Cadmium-doped crystals compared by maximum atomic spin moment and distance to the site's neighbours

Here we have 8 cadmium-doped crystals. For each one, the maximum atomic spin moment and distance to the site's neighbours were calculated with PBE in VASP.

| crystal | crystal structure | defect | max. spin moment of an atom (μB) | mean distance to neighbours (Å) |
|---|---|---|---|---|
| Sc2Al2InN5 | R-3m | Cd-doped, cell of 40 atoms | 0.1 | 2.28 |
| V3Ga | Pm-3n | Cd-doped, cell of 32 atoms | 0.0 | 2.78 |
| LaSc2AlO6 | R3 | Cd-doped, cell of 40 atoms | 0.1 | 2.35 |
| ScFeBi2O6 | R3 | Cd-doped, cell of 40 atoms | 3.7 | 2.31 |
| Na6BrCl5 | Cmmm | Cd-doped, cell of 24 atoms | 0.3 | 2.99 |
| BiFeO3 | R3c | Cd-doped, cell of 30 atoms | 3.7 | 2.30 |
| Al3GaO6 | R3 | Cd-doped, cell of 40 atoms | 0.1 | 2.22 |
| In2O3 | Ia-3 | Cd-doped, cell of 40 atoms | 0.1 | 2.30 |

Does the maximum atomic spin moment follow the distance to the site's neighbours? In this table, not in any clear way. Take the 5 crystals that contain oxygen as one group. Their distance to the site's neighbours averages 2.30 Å. Everything else averages 2.68 Å.